The data set contains 13 crystals with the rock-salt structure. For each, the lattice parameter a, elastic constant C44 and shear modulus were calculated with optB88-vdW, using CP2K 2026.2.

```
crystal   a (Å)  C44 (GPa)  shear modulus (GPa)
NbN      4.4441         75                126.9
LaS      5.8975         18                 36.6
InN      4.7360        114                 95.6
MgS      5.2419         62                 60.5
TaN      4.4025         55                114.3
HfB      4.8346         58                 90.6
LuS      5.3606         21                 47.9
YS       5.5126         22                 45.9
TaSi     5.1599         38                 73.1
AlP      5.0889         46                 51.1
CaS      5.6999         36                 42.9
ZnS      5.1204         52                 47.0
TiC      4.3383        171                181.4
```

The shear modulus and the elastic constant C44 broadly increase together: where the shear modulus is higher, the elastic constant C44 is usually higher. One case that departs from this is TaN, whose shear modulus of 114.3 GPa exceeds the 60.5 GPa of MgS, while its elastic constant C44 of 55 GPa is lower than the 62 GPa of MgS. Another exception is found for LuS and CaS. Of the two, LuS has the higher shear modulus, at 47.9 GPa against 42.9 GPa, while its elastic constant C44 (21 GPa) is lower than that of CaS (36 GPa).